The table lists the mean nearest-neighbour distance and surface energy of 12 films that contain arsenic. All values were calculated with MACE-MPA-0+D3(BJ) in MACE.

```
crystal            crystal structure    film  mean nearest-neighbour distance (Å)  surface energy (J/m²)
TaAs(110)                     I4_1md   4.9 Å                                 2.58                    2.0
IrAs2(010)                    P2_1/c   9.1 Å                                 2.42                    1.8
TaAsP(100)                      C2/m   4.0 Å                                 2.51                    1.5
GaAs(110)                zinc blende   8.0 Å                                 2.45                    0.8
BeSnAs2(11-20)                   R3m   4.0 Å                                 2.33                    0.8
Na2LiGaAs2(110)                 Cmce   4.6 Å                                 2.64                    0.8
InAs(110)                zinc blende   6.6 Å                                 2.63                    0.7
Al2SbAs(11-20)                  P3m1   4.2 Å                                 2.48                    0.7
AlInAs2(11-20)                   R3m   4.2 Å                                 2.48                    0.7
In6SbAs2P3(10-10)               P31m   6.4 Å                                 2.57                    0.6
In3SbAsP(100)                   Imm2   8.7 Å                                 2.62                    0.6
Cd2As2O7(110)                   C2/m  10.9 Å                                 1.81                    0.6
```

Among these crystals, Na2LiGaAs2(110) has the largest mean nearest-neighbour distance (2.64 Å) and Cd2As2O7(110) the smallest mean nearest-neighbour distance (1.81 Å). No clear trend links the surface energies to the mean nearest-neighbour distances in these data.